**Results for sheets that contain molybdenum: energy above the bulk, ionisation energy and minimum direct gap**

We calculate energy above the bulk, ionisation energy and minimum direct gap for 6 sheets that contain molybdenum with optB88-vdW, running CP2K 2026.2, and list the results below.

```
crystal           form  energy above the bulk (J/m²)  ionisation energy (eV)  minimum direct gap (eV)
MoTe2         2 layers                          0.37                    4.28                      0.9
Mo2SeS3       2 layers                          0.42                    5.25                      1.5
WMoSe4        2 layers                          0.42                    5.30                      1.3
MoS2          2 layers                          0.46                    5.71                      1.6
WMoBr4O4  single layer                          0.17                    6.93                      0.8
MoO3          2 layers                          0.49                    8.75                      2.6
```

For the energy above the bulk, MoO3 leads the table with 0.49 J/m², and WMoBr4O4 comes last with 0.17 J/m². The energy above the bulk and the minimum direct gap tend to rise together here: a higher energy above the bulk usually comes with a larger minimum direct gap.